# Computed maximum atomic spin moments of selected crystals that contain vanadium

Listed here are 13 crystals that contain vanadium together with their maximum atomic spin moments. The values come from LDA calculations run in VASP 6.6.1. The structures used here come from an earlier relaxation with PBEsol. The mean atomic mass in the table follows from the chemical formula alone.

| crystal | max. spin moment of an atom (μB) | mean atomic mass (u) |
|---|---|---|
| VAu4 (C2/m) | 1.8 | 167.76 |
| Ta2NbVSe8 (Pmmm) | 0.6 | 94.79 |
| V3Mn3Sn2 (Pm) | 1.3 | 69.38 |
| Ta2NbVS8 (Pmmm) | 0.4 | 63.52 |
| VWO4 (Pmn2_1) | 1.3 | 49.80 |
| HfVO4 (P2_1) | 0.9 | 48.90 |
| V4Mn4N (Imm2) | 0.0 | 48.61 |
| VSnO4 (Pmn2_1) | 1.0 | 38.94 |
| KVCuN2 (P-4m2) | 0.1 | 36.32 |
| TiNbV2O8 (Cmm2) | 1.3 | 30.89 |
| Ti5VO10 (Amm2) | 1.8 | 28.14 |
| TiVO4 (P-42_1m) | 0.9 | 27.13 |
| LiV2O4 (spinel) | 0.8 | 24.69 |

On average, the maximum atomic spin moment is 1.3 μB for the 3 crystals that contain titanium, and 0.8 μB for the rest. The mean atomic mass does not follow the maximum atomic spin moment in any clear way across this set.